Computed minimum direct gap, ionisation energy and electron affinity of single layers that contain sulfur

For 14 single layers that contain sulfur, the minimum direct gap, ionisation energy and electron affinity given below were computed with VASP at the r2SCAN level. The crystal structures were relaxed beforehand with PBEsol.

```json
[
  {"crystal": "Sn3Se4S2", "minimum direct gap (eV)": 1.637, "ionisation energy (eV)": 6.490, "electron affinity (eV)": 5.16},
  {"crystal": "CdSnSb2S6", "minimum direct gap (eV)": 1.431, "ionisation energy (eV)": 5.786, "electron affinity (eV)": 4.71},
  {"crystal": "CdSnAs2S6", "minimum direct gap (eV)": 1.658, "ionisation energy (eV)": 5.849, "electron affinity (eV)": 4.50},
  {"crystal": "NbSI2", "minimum direct gap (eV)": 0.736, "ionisation energy (eV)": 5.483, "electron affinity (eV)": 4.75},
  {"crystal": "In4Se5S", "minimum direct gap (eV)": 0.767, "ionisation energy (eV)": 6.490, "electron affinity (eV)": 5.77},
  {"crystal": "TiS3", "minimum direct gap (eV)": 0.543, "ionisation energy (eV)": 5.589, "electron affinity (eV)": 5.05},
  {"crystal": "CdSnP2S6", "minimum direct gap (eV)": 2.422, "ionisation energy (eV)": 5.735, "electron affinity (eV)": 3.65},
  {"crystal": "Hf2TiS6", "minimum direct gap (eV)": 0.824, "ionisation energy (eV)": 6.410, "electron affinity (eV)": 5.59},
  {"crystal": "As4Se5S", "minimum direct gap (eV)": 1.196, "ionisation energy (eV)": 5.377, "electron affinity (eV)": 4.44},
  {"crystal": "MoSeS", "minimum direct gap (eV)": 1.738, "ionisation energy (eV)": 5.755, "electron affinity (eV)": 4.02},
  {"crystal": "Pt2Se3S", "minimum direct gap (eV)": 1.827, "ionisation energy (eV)": 6.105, "electron affinity (eV)": 4.41},
  {"crystal": "Hf2SnS6", "minimum direct gap (eV)": 1.969, "ionisation energy (eV)": 6.840, "electron affinity (eV)": 5.42},
  {"crystal": "Ti2SeS3", "minimum direct gap (eV)": 0.724, "ionisation energy (eV)": 6.503, "electron affinity (eV)": 5.85},
  {"crystal": "Hf4SeS7", "minimum direct gap (eV)": 1.361, "ionisation energy (eV)": 6.489, "electron affinity (eV)": 5.13}
]
```

Of all entries, Hf2SnS6 shows the highest ionisation energy, 6.840 eV, whereas the ionisation energy of As4Se5S, 5.377 eV, is the lowest. A higher ionisation energy is, for the most part, accompanied by a larger electron affinity. This tendency is not without exceptions. Although Pt2Se3S has the higher ionisation energy (6.105 eV against 5.589 eV for TiS3), its electron affinity of 4.41 eV is smaller than that of TiS3, 5.05 eV. Although CdSnSb2S6 and CdSnP2S6 have nearly the same ionisation energy (5.786 eV and 5.735 eV), their electron affinity differs clearly, at 4.71 eV and 3.65 eV. The 3 crystals that contain hafnium have a mean ionisation energy of 6.580 eV, compared with 5.924 eV for the remaining entries.